Values of maximum gap near the Fermi level, distance to the site's neighbours and change in volume per atom for 8 point defects in crystals that contain molybdenum are given below. They were computed with the unnamed code using HSE06.

| crystal | crystal structure | defect | max. gap near the Fermi level (eV) | mean distance to neighbours (Å) | change in volume (%) |
|---|---|---|---|---|---|
| MgMoO4 | C2/m | V-doped, cell of 24 atoms | 3.236 | 1.70 | -1.03 |
| BaMoO4 | I4_1/a | W-doped, cell of 24 atoms | 5.787 | 1.78 | 0.18 |
| NiMoO4 | P2/c | F-doped, cell of 24 atoms | 1.764 | 2.09 | 1.34 |
| CaMoO4 | I4_1/a | Sc-doped, cell of 48 atoms | 3.969 | 2.29 | -2.97 |
| MoBi6O12 | R-3 | 4.17% S | 3.018 | 2.63 | 9.70 |
| Sr3MoO6 | P2_1/c | Se-doped, cell of 40 atoms | 3.014 | 2.65 | 4.11 |
| Mo3Te4 | R-3 | Cr-doped, cell of 28 atoms | 0.696 | 2.66 | -0.93 |
| Mo3Se4 | R-3 | Ti-doped, cell of 28 atoms | 0.307 | 2.77 | 1.77 |

In most cases, the larger the distance to the site's neighbours, the smaller the maximum gap near the Fermi level. The tendency does not hold for MoBi6O12 with 4.17% S compared with F-doped NiMoO4. Although MoBi6O12 with 4.17% S has the larger distance to the site's neighbours (2.63 Å, against 2.09 Å for F-doped NiMoO4), its maximum gap near the Fermi level of 3.018 eV is larger than the 1.764 eV of F-doped NiMoO4. Among the crystals listed, maximum gap near the Fermi level is largest for W-doped BaMoO4 and smallest for Ti-doped Mo3Se4, with 5.787 eV and 0.307 eV respectively.